Crystals that contain vanadium and their calculated density and degree of spin polarisation near the Fermi level

What you see in the table are the density and degree of spin polarisation near the Fermi level of 14 crystals that contain vanadium, calculated with PBE using VASP.

| crystal | structure | density (g/cm³) | degree of spin polarisation (%) |
|---|---|---|---|
| HfVGa4 | Pmmm | 8.5 | 16 |
| HfVP2 | Imm2 | 7.7 | 22 |
| TaVTe8 | P422 | 7.0 | 2 |
| HfV3Si3Ge | Pm | 6.9 | 15 |
| VAlCoCu | P4mm | 6.7 | 8 |
| V3Ga | P6_3/mmc | 6.6 | 3 |
| VNiSi | half-Heusler | 5.6 | 83 |
| VO2 | fluorite | 5.1 | 100 |
| Ca2VAsO6 | I4/m | 4.5 | 96 |
| Ca2VCoO6 | P4/mmm | 4.4 | 66 |
| Ba2VAlS6 | P4/mmm | 4.1 | 36 |
| VS2 | Pnnm | 3.6 | 17 |
| NaVS2 | P-3m1 | 3.1 | 100 |
| Na2VF6 | P-31m | 2.9 | 100 |

For the 3 crystals that contain oxygen, the degree of spin polarisation near the Fermi level averages 87 %, compared with 37 % for the remaining ones. As a rough pattern, crystals with a higher degree of spin polarisation near the Fermi level tend to have a lower density, though not every pair follows it. HfVP2 and V3Ga go against the trend. HfVP2 has the higher degree of spin polarisation near the Fermi level of the two (22 % versus 3 %), but its density of 7.7 g/cm³ is higher than the 6.6 g/cm³ we get for V3Ga. Comparing VNiSi with VS2 likewise goes against the trend. With 83 %, VNiSi has a higher degree of spin polarisation near the Fermi level than VS2 at 17 %, but VNiSi ends up with a density of 5.6 g/cm³, which is higher than the 3.6 g/cm³ we get for VS2. PBE usually gives volumes slightly larger than measured, and so densities slightly too low.